### Crystals of space group I-4m2: calculated density of states near the Fermi level, degree of spin polarisation near the Fermi level and maximum atomic spin moment

We calculated the density of states near the Fermi level, degree of spin polarisation near the Fermi level and maximum atomic spin moment of 13 crystals of space group I-4m2 at the PBE level with FLEUR MaX-R8.1. The values are listed in the table below. The structures employed here were taken from earlier relaxations performed with PBEsol.

```json
[
  {"crystal": "MnCoCu2O4", "DOS within 0.2 eV of the Fermi level (states/eV per atom)": 0.399, "degree of spin polarisation (%)": 44.5, "max. spin moment of an atom (μB)": 3.452},
  {"crystal": "Ni2AuPd", "DOS within 0.2 eV of the Fermi level (states/eV per atom)": 1.515, "degree of spin polarisation (%)": 76.2, "max. spin moment of an atom (μB)": 0.652},
  {"crystal": "ErCoAgB2", "DOS within 0.2 eV of the Fermi level (states/eV per atom)": 3.344, "degree of spin polarisation (%)": 77.9, "max. spin moment of an atom (μB)": 2.585},
  {"crystal": "DyNbS4", "DOS within 0.2 eV of the Fermi level (states/eV per atom)": 2.184, "degree of spin polarisation (%)": 96.8, "max. spin moment of an atom (μB)": 4.861},
  {"crystal": "Ni2PdPt", "DOS within 0.2 eV of the Fermi level (states/eV per atom)": 1.457, "degree of spin polarisation (%)": 65.3, "max. spin moment of an atom (μB)": 0.777},
  {"crystal": "NbMnC", "DOS within 0.2 eV of the Fermi level (states/eV per atom)": 0.650, "degree of spin polarisation (%)": 27.5, "max. spin moment of an atom (μB)": 2.183},
  {"crystal": "TaMnC", "DOS within 0.2 eV of the Fermi level (states/eV per atom)": 0.587, "degree of spin polarisation (%)": 33.1, "max. spin moment of an atom (μB)": 2.112},
  {"crystal": "ErCoCuB2", "DOS within 0.2 eV of the Fermi level (states/eV per atom)": 3.235, "degree of spin polarisation (%)": 78.4, "max. spin moment of an atom (μB)": 2.607},
  {"crystal": "CrWCN", "DOS within 0.2 eV of the Fermi level (states/eV per atom)": 0.626, "degree of spin polarisation (%)": 18.6, "max. spin moment of an atom (μB)": 1.970},
  {"crystal": "ErCoAuB2", "DOS within 0.2 eV of the Fermi level (states/eV per atom)": 3.277, "degree of spin polarisation (%)": 82.5, "max. spin moment of an atom (μB)": 2.579},
  {"crystal": "Cd2Co3O5", "DOS within 0.2 eV of the Fermi level (states/eV per atom)": 0.572, "degree of spin polarisation (%)": 45.3, "max. spin moment of an atom (μB)": 2.396},
  {"crystal": "CaCoNiAs2", "DOS within 0.2 eV of the Fermi level (states/eV per atom)": 0.737, "degree of spin polarisation (%)": 35.4, "max. spin moment of an atom (μB)": 0.719},
  {"crystal": "ZrVIrSi2", "DOS within 0.2 eV of the Fermi level (states/eV per atom)": 0.632, "degree of spin polarisation (%)": 41.1, "max. spin moment of an atom (μB)": 1.529}
]
```

There is a broad tendency for the density of states near the Fermi level to increase with the degree of spin polarisation near the Fermi level: entries with a higher degree of spin polarisation near the Fermi level mostly show a higher density of states near the Fermi level. A comparison of MnCoCu2O4 and NbMnC runs against this tendency. MnCoCu2O4 has the higher degree of spin polarisation near the Fermi level of the two (44.5 % against 27.5 %), while its density of states near the Fermi level (0.399 states/eV per atom) is lower than that of NbMnC (0.650 states/eV per atom). A comparison of DyNbS4 with ErCoAgB2 gives a further counter-example. Despite its higher degree of spin polarisation near the Fermi level (96.8 %, against 77.9 % for ErCoAgB2), DyNbS4 shows a density of states near the Fermi level of 2.184 states/eV per atom, which is lower than the value of 3.344 states/eV per atom obtained for ErCoAgB2.